Listed below are the distance to the site's neighbours, maximum gap near the Fermi level and change in volume per atom of 9 point defects in crystals that contain indium, as calculated with r2SCAN using GPAW.

```
crystal     crystal structure                      defect  mean distance to neighbours (Å)  max. gap near the Fermi level (eV)  change in volume (%)
Ga3In2Sb5                Imm2                      20% Ge                             2.50                                 0.3                 -4.32
InAs              zinc blende  Zn-doped, cell of 32 atoms                             2.47                                 0.2                 -1.63
In4Sb3As                 Amm2                      25% Cd                             2.75                                 0.2                 -1.21
GaInAs2                   R3m  Mg-doped, cell of 28 atoms                             2.56                                 0.2                 -0.70
AlIn3As2P2               Pmm2  Si-doped, cell of 32 atoms                             2.55                                 0.9                  0.46
InAgS2                  I-42d  Mg-doped, cell of 32 atoms                             2.49                                 0.8                  0.67
Sc3InN4                I4/mmm                       25% C                             2.30                                 0.4                  2.69
MgZnIn4O8               F-43m                     12.5% F                             2.33                                 1.7                  4.01
AlIn2As3                I-4m2                    16.7% Te                             2.85                                 0.5                  6.47
```

In general, a larger change in volume per atom is accompanied by a larger maximum gap near the Fermi level. One deviation from the trend is found when In4Sb3As with 25% Cd is compared with Ga3In2Sb5 with 20% Ge: with a larger change in volume per atom (-1.21 % against -4.32 %), In4Sb3As with 25% Cd nevertheless has a maximum gap near the Fermi level that is smaller (0.2 eV against 0.3 eV). Another deviation is observed for Sc3InN4 with 25% C and Si-doped AlIn3As2P2. The larger change in volume per atom is obtained for Sc3InN4 with 25% C (2.69 %, against 0.46 % for Si-doped AlIn3As2P2), but the maximum gap near the Fermi level of Sc3InN4 with 25% C, 0.4 eV, is smaller than the value of 0.9 eV obtained for Si-doped AlIn3As2P2.